### Electron affinity, ionisation energy and band gap for a set of single layers

This table gives the electron affinity, ionisation energy and band gap of 6 single layers. The figures were calculated, using HSE06 within Quantum ESPRESSO. Note for reference: the atomic positions and cells were relaxed with PBE+D3(BJ) before these calculations were run.

| crystal | electron affinity (eV) | ionisation energy (eV) | band gap (eV) |
|---|---|---|---|
| ZrS2 | 5.1 | 7.050 | 1.9 |
| HfS2 | 4.9 | 6.992 | 2.0 |
| NiBr2 | 4.5 | 7.195 | 2.7 |
| PtS2 | 4.4 | 7.113 | 2.8 |
| CdI2 | 3.7 | 7.168 | 3.4 |
| CdCl2 | 3.8 | 8.907 | 5.1 |

The electron affinity ranges from 3.7 eV for CdI2 up to 5.1 eV for ZrS2. There is a tendency, rather than a strict rule, for a larger band gap to accompany a smaller electron affinity. Compare CdCl2 with CdI2. The band gap is 5.1 eV for CdCl2 and 3.4 eV for CdI2, so CdCl2 has the larger band gap, but its electron affinity is larger: 3.8 eV against 3.7 eV. The 3 crystals that contain sulfur have a mean electron affinity of 4.8 eV, the others a mean of 4.0 eV.